Point defects in crystals that contain aluminium and their calculated defect formation energy, outward shift of the neighbours and maximum shift of a host atom

Using r2SCAN in VASP, we obtain the defect formation energy, outward shift of the neighbours and maximum shift of a host atom of 19 point defects in crystals that contain aluminium. The table below lists the results.

```
crystal      crystal structure                                                       defect  defect formation energy (eV)  mean outward shift of neighbours (Å)  max. shift of a host atom (Å)
Al3InC3                  P-6m2                   Al vacancy (4-fold site), cell of 27 atoms                          2.56                                 0.839                          1.116
Al2InPN2                  P3m1             P-on-N antisite (next to 1 Al), cell of 24 atoms                          1.88                                 0.515                          0.515
AlGaPN                    P3m1                            P-on-N antisite, cell of 36 atoms                         −0.01                                 0.279                          0.327
LaAlSi                  I4_1md                          La-on-Al antisite, cell of 30 atoms                          2.51                                 0.189                          0.262
Al2GaAs3                  P3m1            As-on-Al antisite (site 2 of 2), cell of 24 atoms                          2.67                                 0.138                          0.182
Sc4AlN5                   C2/m                   Sc vacancy (site 1 of 2), cell of 29 atoms                          9.88                                 0.133                          0.218
Al5Co2                P6_3/mmc            Al-on-Co antisite (6-fold site), cell of 28 atoms                          4.35                                 0.111                          0.115
NbAlO4                   I-4m2                          Nb-on-Al antisite, cell of 30 atoms                          1.57                                 0.048                          0.113
NbAlRu2                Heusler                          Al-on-Ru antisite, cell of 32 atoms                          1.69                                 0.037                          0.043
AlGaSbAs                  P3m1                          Al-on-As antisite, cell of 36 atoms                          2.46                                 0.020                          0.111
SrAlGeH                   P3m1                                 Sr vacancy, cell of 35 atoms                          4.76                                 0.007                          0.139
AlIn5As6                  P3m1            As-on-In antisite (site 5 of 5), cell of 36 atoms                          2.06                                −0.004                          0.058
Al2PN                     R-3m                                 Al vacancy, cell of 27 atoms                         −1.69                                −0.011                          0.617
AlPt3                   I4/mcm                                 Al vacancy, cell of 31 atoms                          0.90                                −0.021                          0.051
Al4CdP4Se                  R3m             P-on-Al antisite (site 1 of 4), cell of 40 atoms                          3.34                                −0.022                          0.125
Al5Ni                     P2/m  Ni-on-Al antisite (next to 8 Al and 4 Ni), cell of 36 atoms                         −0.13                                −0.037                          0.202
AlAgO2                    R-3m                                  O vacancy, cell of 27 atoms                          5.10                                −0.062                          0.516
GaAlAs2                     Cm                   As vacancy (site 6 of 6), cell of 35 atoms                          3.80                                −0.127                          0.420
Al3In3SbAs5               P3m1                   As vacancy (site 3 of 5), cell of 35 atoms                          3.04                                −0.302                          0.399
```

In this table, the maximum shift of a host atom does not follow the defect formation energy in any clear way. The Sc vacancy in Sc4AlN5 has the highest defect formation energy in the table, 9.88 eV, and the Al vacancy in Al2PN has the lowest, −1.69 eV. All defects here carry no charge. Their energies assume exchange of atoms with the pure elements.